**Crystals that contain germanium: band gaps**

Calculated values of band gaps for 14 crystals that contain germanium follow. Method: PBE+D3(BJ). Program: GPAW. Geometries come from an earlier relaxation with PBE. The column of mean atomic mass comes from the chemical formula alone.

```
crystal	band gap (eV)	mean atomic mass (u)
GePb3 (P-4m2)	0.0	174
K2Hg3Ge2Se8 (C2)	1.1	97
K2Hg3Ge2S8 (C2)	1.6	72
Ga2Cd3GeO8 (Cm)	0.3	48
ZnGa2Cd2GeO8 (Cm)	0.6	45
CdGe2SnO7 (C2)	1.7	44
Ge3N4 (P31c)	2.0	39
Ge3SnO8 (P2/m)	0.6	39
GeO2 (Fd-3m)	2.4	35
GeO2 (P3_121)	3.3	35
Ge2SiN4 (Imma)	2.3	33
Si2GeSnO8 (P1)	3.0	31
Si2GeO6 (C222)	4.5	25
Al2SiGeO7 (Cm)	3.3	24
```

Si2GeO6 has the largest band gap in the table (4.5 eV), and GePb3 has the smallest band gap (0.0 eV). In most cases, the band gap is smaller where the mean atomic mass is higher. Compare K2Hg3Ge2S8 and Ge3SnO8: mean atomic mass 72 u against 39 u, band gap 1.6 eV against 0.6 eV. Despite the higher mean atomic mass, K2Hg3Ge2S8 has the larger band gap. Likewise, K2Hg3Ge2Se8 has a higher mean atomic mass than Ga2Cd3GeO8 (97 u, 48 u), and still its band gap of 1.1 eV is larger than the 0.3 eV found for Ga2Cd3GeO8.